For 9 crystals of two elements we collect here the band gaps, obtained from calculations with AM05 in Elk 10.4.9. These calculations start from structures previously relaxed with LDA. The mean atomic mass column needs no calculation, since it is fixed by the formula of each crystal.

| crystal | structure | band gap (eV) | mean atomic mass (u) |
|---|---|---|---|
| TaW | Cmmm | 0.00 | 182.4 |
| TaNb | Cmmm | 0.00 | 136.9 |
| CdTe | wurtzite | 0.85 | 120.0 |
| CdSe | wurtzite | 0.70 | 95.7 |
| AlSb | wurtzite | 1.04 | 74.4 |
| CdS | wurtzite | 1.27 | 72.2 |
| WS3 | ReO3 type | 0.00 | 70.0 |
| WO3 | ReO3 type | 0.62 | 58.0 |
| ZrN | rock salt | 0.00 | 52.6 |

Along CdS 1.27 eV, CdSe 0.70 eV, CdTe 0.85 eV, in which one element descends its group of the periodic table, the band gap moves up and down rather than in one direction. Knowing the band gap of a crystal here tells us little about its mean atomic mass, since the two do not appear to be related in any clear way. Averaged over the 3 crystals that contain cadmium, the band gap is 0.94 eV, compared with 0.28 eV for the remaining ones.